The table lists the lattice parameter a, band gap and density of 12 crystals with the half-Heusler structure, calculated with LAK in VASP.

| crystal | a (Å) | band gap (eV) | density (g/cm³) |
|---|---|---|---|
| LiAlSi | 5.92 | 0.695 | 1.988 |
| LiGaSi | 5.91 | 0.798 | 3.368 |
| TiCuMo | 6.10 | 0.000 | 6.058 |
| NbNiSi | 5.72 | 0.000 | 6.382 |
| ScNiSb | 6.16 | 0.438 | 6.404 |
| TiNiSb | 5.99 | 0.000 | 7.066 |
| TiCoSb | 5.92 | 1.254 | 7.306 |
| MgPtSb | 6.34 | 0.000 | 8.879 |
| HfNiSi | 5.80 | 0.907 | 9.021 |
| AlCoPt | 5.85 | 0.000 | 9.320 |
| HfPdSn | 6.41 | 0.587 | 10.178 |
| HfPtSi | 6.10 | 1.608 | 11.762 |

In this table the band gap and the density show no clear relation. The 3 crystals that contain hafnium have a mean band gap of 1.034 eV, the others a mean of 0.354 eV.